I ran LDA calculations in Quantum ESPRESSO for 7 films with (100) faces, and the table collects their density of states near the Fermi level and work function.

<table>
<tr><th>crystal</th><th>crystal structure</th><th>film</th><th>DOS within 0.2 eV of the Fermi level (states/eV per atom)</th><th>work function (eV)</th></tr>
<tr><td>NiRu(100)</td><td>–</td><td>8 Å, Ni at the surface</td><td>1.417</td><td>5.4</td></tr>
<tr><td>TaWMo(100)</td><td>Fmm2</td><td>4.7 Å</td><td>1.396</td><td>4.3</td></tr>
<tr><td>Sc3CoC4(100)</td><td>Immm</td><td>6.8 Å</td><td>0.718</td><td>3.7</td></tr>
<tr><td>TiNb2Al9(100)</td><td>C2/m</td><td>6.8 Å</td><td>0.646</td><td>4.5</td></tr>
<tr><td>InPt2As(100)</td><td>Pmn2_1</td><td>3.7 Å</td><td>0.638</td><td>4.6</td></tr>
<tr><td>WP(100)</td><td>Pnma</td><td>14.2 Å</td><td>0.486</td><td>5.2</td></tr>
<tr><td>Ca2CuCl2O2(100)</td><td>I4/mmm</td><td>7.6 Å</td><td>0.308</td><td>5.2</td></tr>
</table>

Of all entries, NiRu(100) has the largest work function, at 5.4 eV, and Sc3CoC4(100) has the smallest, at 3.7 eV. In this set, work function and density of states near the Fermi level do not seem to be related in any clear way.